# Results for chlorine-doped crystals: substitution energy and distance to the site's neighbours

Below are the substitution energy and distance to the site's neighbours of 15 chlorine-doped crystals. They were calculated, not measured. The method was PET-OMat-S, and the program was UPET.

| crystal | crystal structure | defect | substitution energy (eV) | mean distance to neighbours (Å) |
|---|---|---|---|---|
| WS2 | – | Cl-doped, sheet, cell of 36 atoms | 0.63 | 2.506 |
| PdS2 | Pa-3 | Cl-doped, cell of 24 atoms | 0.40 | 2.527 |
| CuAsS | Pnma | Cl-doped, cell of 24 atoms | 0.15 | 2.558 |
| Zn2Cd2HgS5 | R3m | Cl-doped, cell of 30 atoms | -0.05 | 2.866 |
| MgSe | rock salt | Cl-doped, cell of 54 atoms | -0.27 | 2.864 |
| Cs2SnI4Br2 | I4/mmm | Cl-doped, cell of 36 atoms | -0.42 | 2.505 |
| MoAsBr | – | Cl-doped, sheet, cell of 36 atoms | -0.64 | 2.454 |
| BiSb3Te6 | – | Cl-doped, sheet, cell of 20 atoms | -0.65 | 2.953 |
| Zr3Hf2S10 | – | Cl-doped, sheet, cell of 30 atoms | -0.66 | 2.720 |
| PbSe | rock salt | Cl-doped, cell of 32 atoms | -0.68 | 3.216 |
| Sc2Ge2S5 | – | Cl-doped, sheet, cell of 36 atoms | -0.74 | 2.644 |
| Sn3Se2S4 | – | Cl-doped, sheet, cell of 27 atoms | -0.88 | 2.809 |
| Sn3Se5S | – | Cl-doped, sheet, cell of 27 atoms | -1.13 | 2.843 |
| TiNbS4 | Cmmm | Cl-doped, cell of 24 atoms | -1.17 | 2.793 |
| LiBrO4 | – | Cl-doped, sheet, cell of 24 atoms | -1.56 | 1.464 |

Sorting the crystals by distance to the site's neighbours does not put them in any clear order of substitution energy.

The defect energies assume neutral defects. Atoms added or removed are exchanged with the pure elements.